**Work function and density of states near the Fermi level of films that contain nitrogen from calculation**

This table holds calculated values, not measured ones: the work function and density of states near the Fermi level of 7 films that contain nitrogen, obtained with r2SCAN+rVV10 in VASP 6.6.1. Before these calculations, I relaxed the crystal structures with PBEsol.

| crystal | crystal structure | film | work function (eV) | DOS within 0.2 eV of the Fermi level (states/eV per atom) |
|---|---|---|---|---|
| ZrWN2(11-20) | P-6m2 | 5.5 Å | 3.16 | 0.20 |
| Ta3Mo3N4(110) | P4mm | 8.5 Å | 3.58 | 0.53 |
| Zr2Hf2C3N(11-20) | R-3m | 8.2 Å | 3.50 | 0.25 |
| HfTiN(010) | Cmmm | 7.5 Å | 3.65 | 0.81 |
| TiRuMo2N2(100) | Imm2 | 4.2 Å | 3.88 | 0.80 |
| TaVN2(100) | Imm2 | 4.3 Å | 4.14 | 0.96 |
| ZrHf2Ti2N5(010) | Imm2 | 8.8 Å | 2.22 | 0.45 |

The largest work function in the table belongs to TaVN2(100), at 4.14 eV, and the smallest to ZrHf2Ti2N5(010), at 2.22 eV. A higher density of states near the Fermi level usually goes with a larger work function here. The tendency does not hold for HfTiN(010) and TiRuMo2N2(100). The density of states near the Fermi level of HfTiN(010) is 0.81 states/eV per atom and that of TiRuMo2N2(100) is 0.80 states/eV per atom, but the work function of HfTiN(010), 3.65 eV, is smaller than the 3.88 eV of TiRuMo2N2(100). The mean work function is 2.96 eV for the 3 crystals that contain zirconium and 3.81 eV for all other crystals here.